**Minimum direct gap and electron affinity of films that contain oxygen**

LDA calculations performed in SIESTA provide the minimum direct gap and electron affinity of the 9 films that contain oxygen collected here. The crystal structures used here had previously been relaxed with r2SCAN.

| crystal | crystal structure | film | minimum direct gap (eV) | electron affinity (eV) |
|---|---|---|---|---|
| YNbO4(001) | P2/c | 5.3 Å | 3.98 | 3.413 |
| TaAlO4(100) | C2/m | 11.6 Å | 3.80 | 4.045 |
| YAuO2(10-10) | P6_3/mmc | 9.2 Å | 2.75 | 2.905 |
| Nb2O5(010) | Pmmn | 6.4 Å | 2.73 | 4.243 |
| Zn2SiO4(010) | Pbam | 9.4 Å | 2.31 | 3.469 |
| GeO2(101) | rutile | 7.3 Å | 1.79 | 5.598 |
| Al4GeO8(001) | C2/m | 7.6 Å | 1.76 | 5.158 |
| MgZn2Cd3O6(10-10) | P31m | 5.1 Å | 1.39 | 4.559 |
| Au2O3(010) | Fdd2 | 6.4 Å | 0.17 | 6.753 |

The largest electron affinity in the table belongs to Au2O3(010) (6.753 eV), the smallest electron affinity to YAuO2(10-10) (2.905 eV). Minimum direct gap and electron affinity are negatively correlated in this set: crystals whose minimum direct gap is larger mostly have a smaller electron affinity. GeO2(101) and MgZn2Cd3O6(10-10) run counter to this tendency. With 1.79 eV, GeO2(101) has a larger minimum direct gap than MgZn2Cd3O6(10-10) with 1.39 eV, but a larger electron affinity: 5.598 eV compared with 4.559 eV.